This table holds calculated values of the maximum shift of a host atom and density of states near the Fermi level for 16 point defects in crystals that contain niobium, obtained with PBE in VASP 6.6.1.

| crystal | crystal structure | defect | max. shift of a host atom (Å) | DOS within 0.4 eV of the Fermi level (states/eV per atom) |
|---|---|---|---|---|
| Nb3Ga | Pm-3n | Ga-on-Nb antisite, cell of 32 atoms | 0.061 | 1.05 |
| Nb3Pb | Pm-3n | Pb-on-Nb antisite, cell of 32 atoms | 0.134 | 0.84 |
| TiNbAl6 | C2/m | Al vacancy (next to 8 Al, 1 Nb and 3 Ti), cell of 23 atoms | 0.121 | 0.50 |
| Nb2AlC | P6_3/mmc | C vacancy, cell of 31 atoms | 0.019 | 0.44 |
| NbC | zinc blende | C interstitial, cell of 33 atoms | 0.301 | 0.44 |
| NbCrN | P4/nmm | H interstitial, cell of 25 atoms | 0.077 | 0.41 |
| TaNbN | P31m | Nb-on-Ta antisite, cell of 27 atoms | 0.014 | 0.40 |
| Ti3NbCN3 | R3m | N-on-C antisite, cell of 32 atoms | 0.046 | 0.40 |
| Ta3NbC4 | P-6m2 | Ta-on-Nb antisite, cell of 32 atoms | 0.014 | 0.39 |
| YNbC2 | R-3m | Y vacancy, cell of 27 atoms | 0.080 | 0.34 |
| TaNbAl6 | C2/m | Nb-on-Al antisite (next to 8 Al, 1 Nb and 3 Ta), cell of 24 atoms | 0.052 | 0.33 |
| HfTa2NbC4 | Cmmm | Ta-on-Nb antisite, cell of 32 atoms | 0.014 | 0.30 |
| Ba2ZrNbO6 | Fm-3m | O vacancy, cell of 29 atoms | 0.049 | 0.29 |
| Ta2Nb2CN3 | P3m1 | Ta vacancy (next to 3 C and 3 N), cell of 31 atoms | 0.139 | 0.29 |
| TaNbC2 | P-6m2 | C vacancy (next to 6 Nb), cell of 31 atoms | 0.081 | 0.27 |
| Ba2TiNbO6 | P4/mmm | Ba vacancy, cell of 39 atoms | 0.220 | 0.15 |

We find no clear connection between the density of states near the Fermi level and the maximum shift of a host atom of these crystals.